Calculated volume per atom and band gap of crystals of space group Pmn2_1

This section reports the volume per atom and band gap of 8 crystals of space group Pmn2_1. The values were calculated with VASP, using LDA. The mean atomic mass listed for each crystal is fixed by its formula rather than computed.

```
crystal	volume per atom (Å³)	band gap (eV)	mean atomic mass (u)
GaAlN2	10.685	3.0	31.18
InHO2	9.605	2.1	36.96
TiWO5	12.787	0.4	44.53
ZrWO5	14.055	0.9	50.72
NiPdSi2	13.038	0.0	55.32
Ga2AsP	20.805	1.1	61.34
HfWO5	13.834	0.7	63.19
Hf2Ni2SiGe	14.222	0.0	95.85
```

No steady trend of the band gap is observed on going down the group in TiWO5 0.4 eV, ZrWO5 0.9 eV, HfWO5 0.7 eV. When the crystals are compared in pairs, the one with the larger band gap usually has the lower mean atomic mass. Compare Ga2AsP and TiWO5: the band gap is larger for Ga2AsP (1.1 eV against 0.4 eV), whereas the mean atomic mass of Ga2AsP is higher (61.34 u against 44.53 u). This does not follow the tendency.

The band gaps given by LDA are typically below the measured values.